**Crystals of space group P3m1 and their volume per atom and elastic constant C33**

The table below lists the volume per atom and elastic constant C33 of 6 crystals of space group P3m1, all calculated with PET-OMat-S+D3(BJ) in UPET 0.3.1.

| crystal | volume per atom (Å³) | C33 (GPa) |
|---|---|---|
| Si3PbC4 | 12.04 | 425.5 |
| Sn4SeS7 | 23.06 | 33.7 |
| In2TeS | 30.48 | 37.7 |
| TiSn2Se3S3 | 22.75 | 43.2 |
| Sn3Se5S | 25.07 | 21.3 |
| Al5Ga3Te2Se3S3 | 24.62 | 38.0 |

No crystal in the table exceeds Si3PbC4 in elastic constant C33, which reaches 425.5 GPa there, and none falls below Sn3Se5S, at 21.3 GPa. As a rule, though not a strict one, the crystals with a higher elastic constant C33 are those with a smaller volume per atom. One exception is In2TeS compared with Sn4SeS7. Although the elastic constant C33 of In2TeS is higher, at 37.7 GPa against 33.7 GPa, its volume per atom of 30.48 Å³ is larger than the 23.06 Å³ of Sn4SeS7. Grouping by whether they contain tin, we find a mean elastic constant C33 of 32.7 GPa for the 3 that do and 167.1 GPa for those that do not.